Minimum direct gap, ionisation energy and electron affinity across films with (11-20) faces

Here are 9 films with (11-20) faces, each with its minimum direct gap, ionisation energy and electron affinity. The numbers come from calculations with r2SCAN, run in the unnamed plane-wave code. The crystal structures were relaxed beforehand with PBEsol.

```
crystal           crystal structure                     film  minimum direct gap (eV)  ionisation energy (eV)  electron affinity (eV)
HfSiC2(11-20)                     –  10 Å, Hf at the surface                    1.212                   3.794                   2.767
Sc3InN4(11-20)                 R-3m                    8.0 Å                    0.829                   3.803                   3.084
AlGa2BAs4(11-20)               P3m1                    3.8 Å                    1.721                   5.517                   3.880
AlInAs2(11-20)                  R3m                    6.2 Å                    0.768                   5.372                   4.750
ZnS(11-20)                   P6_3mc                    3.8 Å                    3.522                   6.417                   2.896
Pb3TeSeS(11-20)                P3m1                    8.7 Å                    1.421                   4.898                   3.519
Zn4CdS5(11-20)                  R3m                    5.8 Å                    2.726                   6.201                   3.475
Ge3Sn(11-20)                   P3m1          8.3 Å, H-capped                    1.532                   4.780                   3.385
In4As2PN(11-20)                 R3m                    4.1 Å                    1.888                   5.567                   3.690
```

- In most cases, the crystals with the higher ionisation energy also show the larger minimum direct gap.
- Compare AlInAs2(11-20) with HfSiC2(11-20). The ionisation energy is 5.372 eV for AlInAs2(11-20) and 3.794 eV for HfSiC2(11-20). The minimum direct gap is 0.768 eV for AlInAs2(11-20) and 1.212 eV for HfSiC2(11-20). So AlInAs2(11-20) has the higher ionisation energy but the smaller minimum direct gap.
- Crystals that contain sulfur number 3 here. They have a mean minimum direct gap of 2.556 eV, while the others have one of 1.325 eV.
- ZnS(11-20) has the largest minimum direct gap in the table. The smallest belongs to AlInAs2(11-20).